This table lists 9 crystals of space group Imm2. For each one it gives the formation energy, volume per atom and maximum atomic spin moment. All values were calculated with PBE+U in VASP.

| crystal | formation energy (eV/atom) | volume per atom (Å³) | max. spin moment of an atom (μB) |
|---|---|---|---|
| CsVInO4 | -2.143 | 21.79 | 0.94 |
| V2BiSbO8 | -2.063 | 12.39 | 1.17 |
| KCrAlO4 | -2.501 | 16.96 | 1.99 |
| Cr4CdNiO8 | -2.078 | 11.44 | 2.94 |
| SrMgCr4O8 | -2.171 | 13.91 | 2.97 |
| VMnNi4O8 | -1.601 | 10.64 | 3.92 |
| CsTiFeO4 | -2.590 | 20.59 | 4.17 |
| CsZrFeO4 | -2.629 | 22.25 | 4.19 |
| NaLiMn2F7 | -2.913 | 14.11 | 4.56 |

- The volume per atom and the formation energy mostly pull in opposite directions. The crystals with the larger volume per atom tend to have the lower formation energy.
- Here's an exception. The volume per atom of CsVInO4, 21.79 Å³, is larger than the 14.11 Å³ of NaLiMn2F7. Even so, the formation energy of CsVInO4 is higher: -2.143 eV/atom, where NaLiMn2F7 has -2.913 eV/atom.
- Here's a pair worth a look. Volume per atom: 13.91 Å³ for SrMgCr4O8, 14.11 Å³ for NaLiMn2F7. Close. Formation energy: -2.171 eV/atom and -2.913 eV/atom. Not close.
- Split the table. The 3 crystals that contain vanadium have a mean formation energy of -1.936 eV/atom. The others have -2.480 eV/atom.